### Computed gap between filled and empty levels and maximum atomic spin moment of point defects in crystals that contain sulfur

The table below covers 9 point defects in crystals that contain sulfur. Its columns give the gap between filled and empty levels and maximum atomic spin moment. None of these values was measured. They come from r2SCANh calculations in VASP 6.6.1. The crystal structures were relaxed beforehand with a different method, r2SCAN.

```
crystal,crystal structure,defect,gap between filled and empty levels (eV),max. spin moment of an atom (μB)
CrCuS2,R3m,"Mn-doped, cell of 28 atoms",0.00,4.17
Cr2CdS4,spinel,"Sb-doped, cell of 28 atoms",0.00,3.25
BeS,zinc blende,"Ge-doped, cell of 54 atoms",0.00,0.60
InAgS2,I-42d,"Pt-doped, cell of 32 atoms",0.74,0.57
Hg3S2Cl2,I2_13,25% Se,0.00,0.42
KBiS2,R-3m,"Bi-on-S antisite, cell of 28 atoms",0.69,0.39
Mg3TeSeS,Imm2,"As-doped, cell of 30 atoms",1.26,0.35
Cd3TeS2,Cmc2_1,"Sb-doped, cell of 36 atoms",0.97,0.26
Li2S,antifluorite,"Cd-doped, cell of 48 atoms",0.99,0.24
```

Crystals with a larger maximum atomic spin moment tend to have a smaller gap between filled and empty levels. The tendency does not always hold. For Pt-doped InAgS2 the maximum atomic spin moment is 0.57 μB, for Hg3S2Cl2 with 25% Se it is 0.42 μB. The gap between filled and empty levels of Pt-doped InAgS2 is 0.74 eV, which is larger than the 0.00 eV of Hg3S2Cl2 with 25% Se.